The table listed the band gaps of 8 crystals with the cubic perovskite structure, calculated with WC in FLEUR. Before these calculations, all structures had been relaxed using PBEsol. The mean atomic mass came from the formula alone and needed no calculation.

\begin{tabular}{lrr}
\hline
crystal & band gap (eV) & mean atomic mass (u) \\
\hline
MgTiO3 & 1.8 & 24.03 \\
SrCuH3 & 0.0 & 30.84 \\
CaSnO3 & 1.7 & 41.36 \\
KCdF3 & 3.0 & 41.70 \\
NaCdCl3 & 1.7 & 48.35 \\
CaHfO3 & 3.7 & 53.31 \\
CuPbH3 & 0.0 & 54.75 \\
HfGeO3 & 1.5 & 59.82 \\
\hline
\end{tabular}

Sorting the crystals by band gap left their values of mean atomic mass without any clear pattern.